# Calculated lattice parameter c and mean nearest-neighbour distance of crystals of space group Cmc2_1

The following table gathers 6 crystals of space group Cmc2_1. For each of them, the lattice parameter c and mean nearest-neighbour distance were obtained by calculation with PBE+D3 in SIESTA 5.4.2.

```json
[
  {"crystal": "Na2SiO3", "c (Å)": 4.83, "mean nearest-neighbour distance (Å)": 1.856},
  {"crystal": "Al3As2P", "c (Å)": 6.56, "mean nearest-neighbour distance (Å)": 2.417},
  {"crystal": "Ge2As2O", "c (Å)": 6.27, "mean nearest-neighbour distance (Å)": 2.119},
  {"crystal": "Si2As2O", "c (Å)": 6.08, "mean nearest-neighbour distance (Å)": 1.969},
  {"crystal": "CaMgF4", "c (Å)": 5.43, "mean nearest-neighbour distance (Å)": 2.046},
  {"crystal": "Zn3Te2Se", "c (Å)": 6.96, "mean nearest-neighbour distance (Å)": 2.574}
]
```

Of all the crystals in the table, Zn3Te2Se has the largest mean nearest-neighbour distance, 2.574 Å, and Na2SiO3 the smallest, 1.856 Å. On the whole, the lattice parameter c is larger where the mean nearest-neighbour distance is larger. This is a tendency, not a strict law. The tendency does not hold for CaMgF4 and Si2As2O. Here the crystal with the larger mean nearest-neighbour distance, CaMgF4 (2.046 Å against 1.969 Å), has the smaller lattice parameter c: 5.43 Å against 6.08 Å.